The maximum shift of a host atom and defect formation energy of 9 point defects in crystals that contain arsenic are given below. These values come from calculations with PBEsol in the unnamed code.

```
crystal     crystal structure                                               defect  max. shift of a host atom (Å)  defect formation energy (eV)
Al4In3As7                 R3m           As vacancy (site 4 of 7), cell of 41 atoms                           0.96                         3.364
Al5As3P2                  R3m            P vacancy (site 2 of 2), cell of 39 atoms                           0.54                         3.852
AlIn4As2P3                R3m  P vacancy (next to 1 Al and 3 In), cell of 29 atoms                           0.35                         2.564
Ca3Ag3As2P                P-6                  As-on-Ag antisite, cell of 27 atoms                           0.20                         1.467
Ga3In2As5                 R3m    In-on-Ga antisite (site 3 of 3), cell of 40 atoms                           0.16                         0.227
Zn2Ni2SbAs               P4mm                  Sb-on-As antisite, cell of 24 atoms                           0.11                        -0.060
NaFeAs                 P4/nmm                         Na vacancy, cell of 23 atoms                           0.10                         0.917
Sr2Au2AsP               P-6m2           Au vacancy (next to 3 P), cell of 23 atoms                           0.10                         0.991
Ga3AlAs4                P-43m                  Ga-on-Al antisite, cell of 64 atoms                           0.00                         0.222
```

Look at the column for the maximum shift of a host atom. Its largest entry, 0.96 Å, is that of the As vacancy in Al4In3As7. Its smallest entry, 0.00 Å, is that of the Ga-on-Al antisite in Ga3AlAs4. Compare any two crystals in the table. In most cases, the one with the larger maximum shift of a host atom also has the higher defect formation energy. An example against the trend is the In-on-Ga antisite in Ga3In2As5 compared with the Au vacancy in Sr2Au2AsP. With 0.16 Å against 0.10 Å, the In-on-Ga antisite in Ga3In2As5 has the larger maximum shift of a host atom. Its defect formation energy, however, is lower: 0.227 eV against 0.991 eV.

Every defect in this exercise is neutral. The defect energies are taken relative to the pure elements.